The table lists the calculated minimum optical phonon frequencies of 19 crystals of space group Cmmm, obtained at the PET-OMAD-S level with UPET 0.3.1. The column of mean atomic masses derived from the formulas, not from the calculations.

```
crystal  min. optical phonon at Γ (cm⁻¹)  mean atomic mass (u)
Ta5Nb                               62.6                166.28
Al3Pt5                              44.7                132.04
NbWSe4                              16.0                 98.77
NbMo5                              141.2                 95.44
HfSiSe4                            -56.5                 87.08
HfTiN                              124.2                 80.12
Al3Pd5                              57.6                 76.63
Cu3Rh                               89.0                 73.39
TaMo3C4                           -182.0                 64.61
HfNb5N6                           -215.7                 60.59
WMoS6                             -132.3                 59.02
CsAsCl4                           -144.7                 58.27
ZrHfO4                              25.5                 55.62
HfGeO4                             115.8                 52.52
W2MoO9                            -305.9                 50.64
Al3Ni5                             134.7                 46.80
MoSiO4                             175.4                 31.34
MgZnO2                              67.0                 30.42
Sc7BN8                            -590.2                 27.35
```

Across these crystals, the mean atomic mass and the minimum optical phonon frequency appeared to vary independently. Along the series Al3Ni5 134.7 cm⁻¹, Al3Pd5 57.6 cm⁻¹, Al3Pt5 44.7 cm⁻¹, in which one element moved down a group of the periodic table, the minimum optical phonon frequency fell at every step. In the table of phonon frequencies, a negative value stood for an imaginary frequency, which meant that the structure was not stable in this form.